## Calculated elastic constant C12, volume per atom and isotopically pure lattice thermal conductivity at 300 K of crystals with the half-Heusler structure

What follows is a set of 7 crystals with the half-Heusler structure, with the elastic constant C12, volume per atom and isotopically pure lattice thermal conductivity at 300 K of each worked out by calculation with PBEsol in VASP.

```json
[
  {"crystal": "LaPtSb", "C12 (GPa)": 61.7, "volume per atom (Å³)": 25.8, "lattice thermal conductivity at 300 K, single isotopes (W/(m K))": 1},
  {"crystal": "TiPdSn", "C12 (GPa)": 106.1, "volume per atom (Å³)": 19.2, "lattice thermal conductivity at 300 K, single isotopes (W/(m K))": 17},
  {"crystal": "ZrNiSn", "C12 (GPa)": 73.0, "volume per atom (Å³)": 18.6, "lattice thermal conductivity at 300 K, single isotopes (W/(m K))": 18},
  {"crystal": "VFeSb", "C12 (GPa)": 112.7, "volume per atom (Å³)": 15.6, "lattice thermal conductivity at 300 K, single isotopes (W/(m K))": 24},
  {"crystal": "HfPtSi", "C12 (GPa)": 141.5, "volume per atom (Å³)": 18.3, "lattice thermal conductivity at 300 K, single isotopes (W/(m K))": 28},
  {"crystal": "HfNiSi", "C12 (GPa)": 104.4, "volume per atom (Å³)": 15.6, "lattice thermal conductivity at 300 K, single isotopes (W/(m K))": 32},
  {"crystal": "TiCoAs", "C12 (GPa)": 119.5, "volume per atom (Å³)": 14.2, "lattice thermal conductivity at 300 K, single isotopes (W/(m K))": 34}
]
```

The volume per atom spans the range from 14.2 Å³ for TiCoAs to 25.8 Å³ for LaPtSb. The isotopically pure lattice thermal conductivity at 300 K and the volume per atom pull in opposite directions for most of these crystals, a higher isotopically pure lattice thermal conductivity at 300 K generally coming with a smaller volume per atom. One pair that breaks the pattern is HfPtSi and VFeSb. Although HfPtSi has a higher isotopically pure lattice thermal conductivity at 300 K (28 W/(m K), compared with 24 W/(m K) for VFeSb), its volume per atom is larger (18.3 Å³, compared with 15.6 Å³).